# Table of change in volume per atom and distance to the site's neighbours for lithium-doped crystals

Below are change in volume per atom and distance to the site's neighbours of 12 lithium-doped crystals, all computed with rVV10 using the unnamed code.

```
crystal,crystal structure,defect,change in volume (%),mean distance to neighbours (Å)
Sb2Te3,R-3m,"Li-doped, cell of 35 atoms",-1.486,3.07
SnSb4Se7,P-3m1,"Li-doped, cell of 48 atoms",-1.592,2.87
InSe,R3m,"Li-doped, cell of 28 atoms",-1.819,2.72
PtSe2,CdI2 type,"Li-doped, cell of 27 atoms",-1.597,2.66
HfS2,CdI2 type,"Li-doped, cell of 27 atoms",-2.539,2.63
WSe2,P6_3/mmc,"Li-doped, cell of 54 atoms",0.544,2.62
SnSb2Te2Se2,R3m,"Li-doped, cell of 28 atoms",-1.939,2.58
SnS2,P6_3mc,"Li-doped, cell of 24 atoms",-3.574,2.58
S,P3_221,"Li-doped, cell of 27 atoms",-0.981,2.52
C,P6_3/mmc,"Li-doped, cell of 48 atoms",3.241,2.07
CuSnO2,P4mm,"Li-doped, cell of 32 atoms",-2.168,2.06
CuSiO3,Pmma,"Li-doped, cell of 40 atoms",-1.351,1.92
```

Across these crystals, the change in volume per atom says little about the distance to the site's neighbours. Crystals that contain antimony (3 in all) average 2.84 Å in distance to the site's neighbours, against 2.42 Å for the remaining ones. The distance to the site's neighbours spans from 1.92 Å for Li-doped CuSiO3 to 3.07 Å for Li-doped Sb2Te3.